### Results for crystals that contain oxygen: effective hole mass, effective electron mass, band gap and volume per atom

Below are effective hole mass, effective electron mass, band gap and volume per atom of 9 crystals that contain oxygen. All values come from r2SCAN calculations run in VASP.

```
crystal             hole mass (mₑ)  electron mass (mₑ)  band gap (eV)  volume per atom (Å³)
Ag2HgSiTe2SeO (Cm)            0.42               0.151            0.6                 26.95
RbLiSO (P3m1)                 2.79               0.961            1.1                 22.80
InSb2BrO4 (P4/mmm)            0.76               0.258            1.3                 15.80
BaAu2O2 (I4_1/amd)            0.47               0.345            2.0                 19.14
TaBiO4 (Cmmm)                 0.41               0.672            2.1                 14.20
LaMgAlO4 (I4mm)               2.00               0.384            3.2                 11.99
AlGaO3 (R-3c)                 0.86               0.344            3.7                  9.20
La4LuSc3O12 (P-1)             1.16               1.442            4.4                 13.72
SiGeO4 (P6_3)                 2.13               0.541            5.1                 16.46
```

Crystals with a larger volume per atom mostly have a smaller band gap. SiGeO4 and LaMgAlO4 run against this: SiGeO4 has the larger volume per atom (16.46 Å³ against 11.99 Å³), yet its band gap is larger, 5.1 eV against 3.2 eV. The volume per atom ranges from 9.20 Å³ for AlGaO3 to 26.95 Å³ for Ag2HgSiTe2SeO.